For 10 crystals of space group P2/m that contain nitrogen, the density, volume per atom and lattice parameter b were calculated with SevenNet-0, using SevenNet 0.13.0, and the results are collected in the following table. The column of mean atomic mass is obtained from the formula of each crystal rather than from the calculations.

| crystal | mean atomic mass (u) | density (g/cm³) | volume per atom (Å³) | b (Å) |
|---|---|---|---|---|
| FeMo3N4 | 49.97 | 8.4 | 9.9 | 2.8671 |
| MnMo3N4 | 49.85 | 8.3 | 9.9 | 2.8706 |
| ScAl2InN4 | 33.72 | 5.4 | 10.3 | 3.0682 |
| ScAlGaInN4 | 39.06 | 6.0 | 10.8 | 3.1076 |
| HfTiNb2N4 | 58.52 | 8.9 | 10.9 | 3.1095 |
| Sc3AlN4 | 27.23 | 4.2 | 10.8 | 3.1136 |
| YScAl2N4 | 30.48 | 4.6 | 10.9 | 3.1218 |
| HfNb2VN4 | 58.91 | 9.2 | 10.7 | 3.1257 |
| ScGa2InN4 | 44.41 | 6.6 | 11.2 | 3.1654 |
| SrCu2N2 | 48.55 | 5.7 | 14.3 | 3.3355 |

Of the crystals listed, SrCu2N2 has the largest lattice parameter b, at 3.3355 Å, and FeMo3N4 the smallest lattice parameter b, at 2.8671 Å. A larger lattice parameter b is, for the most part, accompanied by a larger volume per atom. HfNb2VN4 departs from this trend. Its lattice parameter b is larger than that of HfTiNb2N4 (3.1257 Å against 3.1095 Å), yet its volume per atom is smaller (10.7 Å³ against 10.9 Å³). These calculations leave open whether each crystal can be prepared. Some of the structures considered are known only on paper.